## Crystals of space group P-6m2 compared by shear modulus, elastic constant C33 and elastic constant C13

Calculations with HSE06 in the unnamed code supplied the shear modulus, elastic constant C33 and elastic constant C13 for the 11 crystals of space group P-6m2 listed here.

```
crystal	shear modulus (GPa)	C33 (GPa)	C13 (GPa)
TaRuGe	100.78	452.01	103
V3MoN4	295.47	1013.39	148
Sr2NiCuSb2	28.62	77.45	25
Ta3WN4	238.12	869.34	187
VRuGe	72.53	452.26	69
Sr2NiCuP2	42.64	120.66	35
RuMoGe	102.31	526.66	94
Ti3MoN4	200.48	868.52	109
Ta3MoN4	234.67	869.69	176
NbRuGe	99.44	424.63	96
Sr2NiCuAs2	37.03	100.77	30
```

As a rule, though not without exceptions, the shear modulus rises with the elastic constant C33. The tendency does not hold everywhere. For VRuGe, the elastic constant C33 is 452.26 GPa, above the 452.01 GPa of TaRuGe, but the shear modulus of VRuGe, 72.53 GPa, is lower than that of TaRuGe, 100.78 GPa.